### Computed density and minimum optical phonon frequency of crystals that contain tungsten

Using CP2K 2026.2 and PBE, we determined the density and minimum optical phonon frequency of 9 crystals that contain tungsten. The table summarizes these results.

```
crystal           density (g/cm³)  min. optical phonon at Γ (cm⁻¹)
RuWC2 (P3m1)               10.296                             66.7
TiAlRuW (F-43m)             9.791                             29.8
TiAlWMo (F-43m)             9.348                            129.5
VWSi2 (Pmmm)                8.786                           -128.9
W2MoSi6 (C222)              8.603                            152.8
WMo2Si6 (C222)              7.409                            168.0
WSi3O8 (Cmmm)               6.131                            191.1
W2MoO9 (Cmmm)               5.543                           -386.0
K2ZrWO6 (P4/mmm)            5.516                           -261.9
```

We found no systematic connection between the minimum optical phonon frequency and the density here. Among these crystals, the minimum optical phonon frequency was highest for WSi3O8, with 191.1 cm⁻¹, and lowest for W2MoO9, with -386.0 cm⁻¹. Negative entries in the phonon frequency table stood for imaginary frequencies. These indicated that the structure, as given, was not a stable form.